Table of mean nearest-neighbour distance and net spin moment per atom for films with (110) faces

For 13 films with (110) faces, the mean nearest-neighbour distance and net spin moment per atom were calculated with PBE, using Quantum ESPRESSO, and are collected in the table.

```
crystal         crystal structure    film  mean nearest-neighbour distance (Å)  net moment per atom (μB)
VCrO4(110)                   Cmcm  13.9 Å                               1.7467                      0.50
Cs2TlFeF6(110)              Fm-3m   6.6 Å                               2.2229                      0.50
MnCoSb(110)          half-Heusler   4.1 Å                               2.3504                      1.01
CoGe(110)               CsCl type   8.3 Å                               2.4504                      0.30
NiCu(110)               CsCl type   8.0 Å                               2.4515                      0.16
Cr3Se4(110)                  C2/m   7.0 Å                               2.4619                      1.43
FeCo3(110)                 P4/mmm   5.3 Å                               2.4678                      2.04
MnGaCo2(110)              Heusler   4.0 Å                               2.4728                      1.61
FeRu2Si(110)              Heusler   6.3 Å                               2.5087                      0.88
Mn2NiAg(110)               P4/mmm   8.1 Å                               2.5473                      2.15
FeRh(110)               CsCl type   6.4 Å                               2.5666                      2.13
Mn3Zn2Al(110)              P4/mmm   5.8 Å                               2.6068                      1.57
Mn2ZnAl(110)               P4/mmm   3.9 Å                               2.6094                      1.78
```

- In general, the net spin moment per atom is larger where the mean nearest-neighbour distance is larger.
- Not all crystals follow this pattern. For Mn3Zn2Al(110), the mean nearest-neighbour distance is 2.6068 Å and thus larger than the 2.4678 Å of FeCo3(110), while the net spin moment per atom of Mn3Zn2Al(110) (1.57 μB) is smaller than that of FeCo3(110) (2.04 μB).
- The largest mean nearest-neighbour distance in the table is found for Mn2ZnAl(110) (2.6094 Å), the smallest for VCrO4(110) (1.7467 Å).